The Young's modulus and elastic constant C11 in this table come from PET-MAD-S 1.6 calculations in UPET and cover 9 crystals of three elements.

| crystal | Young's modulus (GPa) | C11 (GPa) |
|---|---|---|
| Cs3IBr2 (P-6m2) | 12 | 12.93 |
| Ca4AlBi (P4mm) | 42 | 37.69 |
| CsRbCl2 (P4/mmm) | 25 | 40.37 |
| Cd4SeS3 (P-43m) | 40 | 67.78 |
| Ga4Sb3N (P-43m) | 79 | 93.21 |
| AlGaAu (half-Heusler) | 76 | 119.31 |
| Ti2N2O (I4/mmm) | 125 | 194.25 |
| VSiGe (I4mm) | 301 | 236.77 |
| Ta5MoC6 (P-3m1) | 357 | 440.64 |

Of all entries, Ta5MoC6 has the highest elastic constant C11, at 440.64 GPa, and Cs3IBr2 has the lowest, at 12.93 GPa. Sorting by Young's modulus puts the crystals roughly, but not exactly, in order of rising elastic constant C11. Ca4AlBi does not fit the trend. Compared with CsRbCl2, its Young's modulus is higher (42 GPa against 25 GPa), while its elastic constant C11 is lower (37.69 GPa against 40.37 GPa).